### Crystals that contain platinum and their net spin moment per atom and density of states near the Fermi level

Each row of the table is one of 16 crystals that contain platinum. The columns give the net spin moment per atom and density of states near the Fermi level. These are results of revTPSS calculations in VASP. The atomic positions and cells had already been relaxed with PBE.

```
crystal      structure  net moment per atom (μB)  DOS within 0.2 eV of the Fermi level (states/eV per atom)
MnFe2Pt           Pmm2                      2.36                                                      0.742
Fe5Pt3           Im-3m                      2.02                                                      1.229
Fe3Co2Pt          P2/m                      2.02                                                      0.658
MnFe3Pt4        I4/mmm                      1.76                                                      0.864
FeCoPt            I4mm                      1.65                                                      0.861
FePt              R-3m                      1.65                                                      0.828
FePt           WC type                      1.60                                                      0.886
Mn2Co3Pt3        P-4m2                      1.60                                                      1.210
Fe2NiPt3          P2/m                      1.34                                                      0.889
Fe2Ni3Pt3         Cmmm                      1.24                                                      0.733
MnCoPd3Pt3       P-4m2                      0.95                                                      0.989
Co2Ni2PdPt3       Pmm2                      0.88                                                      1.106
CoNiPt2           Pmmm                      0.86                                                      1.117
NiPdPt2           Pmmm                      0.44                                                      1.347
Al2CoPt         P4/mmm                      0.20                                                      0.311
NiCu3Pt2         P-3m1                      0.16                                                      0.752
```

The net spin moment per atom ranges from 0.16 μB for NiCu3Pt2 to 2.36 μB for MnFe2Pt. For these crystals, knowing the density of states near the Fermi level does not help to guess the net spin moment per atom. MnFe2Pt (0.742 states/eV per atom) and NiCu3Pt2 (0.752 states/eV per atom) are close in density of states near the Fermi level. In net spin moment per atom they are far apart, at 2.36 μB and 0.16 μB.